Crystals that contain oxygen: net spin moments per atom

The rows hold 6 crystals that contain oxygen. Their net spin moments per atom are calculated values, obtained with rVV10 in VASP. The geometries come from an earlier relaxation with r2SCAN. Unlike the other values, mean atomic mass is taken directly from the formula.

```
crystal    structure  net moment per atom (μB)  mean atomic mass (u)
SrRuO3        I4/mcm                      0.38                    47
Sr2RuSnO6     P4/mmm                      0.20                    49
La2NiO4       I4/mmm                      0.18                    57
InMoO4          Cmmm                      0.17                    46
GaInCuO4         R3m                      0.15                    45
Ba2ZrRuO6     P4/mmm                      0.00                    56
```

At the top for net spin moment per atom stands SrRuO3, with 0.38 μB. At the bottom stands Ba2ZrRuO6, with 0.00 μB. The net spin moment per atom does not follow the mean atomic mass in any clear way.